### The defect formation energy and density of states near the Fermi level of point defects in crystals that contain carbon

The table covers 9 point defects in crystals that contain carbon. Its columns give the defect formation energy and density of states near the Fermi level. Every value comes from a calculation with PBEsol in Quantum ESPRESSO 7.5.

| crystal | crystal structure | defect | defect formation energy (eV) | DOS within 0.4 eV of the Fermi level (states/eV per atom) |
|---|---|---|---|---|
| MoSiC2 | P-4m2 | Si-on-C antisite, cell of 32 atoms | 0.25 | 0.46 |
| Ta2Nb4C3 | C2/m | Ta-on-Nb antisite (site 1 of 2), cell of 27 atoms | -0.16 | 0.40 |
| MgPbSeC | R3m | C-on-Se antisite, cell of 28 atoms | 3.64 | 0.38 |
| HfTi2CN2 | Imm2 | Ti-on-Hf antisite, cell of 30 atoms | 0.03 | 0.34 |
| TaSiC2 | P3m1 | C vacancy (site 6 of 6), cell of 35 atoms | 1.55 | 0.31 |
| TiTaNbC3 | P3m1 | N interstitial, cell of 25 atoms | 3.58 | 0.30 |
| ZrTaC2 | P4/mmm | Zr vacancy, cell of 31 atoms | 7.09 | 0.27 |
| Zr3HfCN3 | R3m | Hf-on-Zr antisite (site 3 of 3), cell of 32 atoms | -0.08 | 0.26 |
| LaYB4C4 | P4/m | La-on-Y antisite, cell of 40 atoms | 0.12 | 0.18 |

No clear trend links the density of states near the Fermi level to the defect formation energy in these crystals. The density of states near the Fermi level is highest for the Si-on-C antisite in MoSiC2 and lowest for the La-on-Y antisite in LaYB4C4. The values are 0.46 states/eV per atom and 0.18 states/eV per atom. No charged defects are included. The energies are for atom exchange with the pure elements.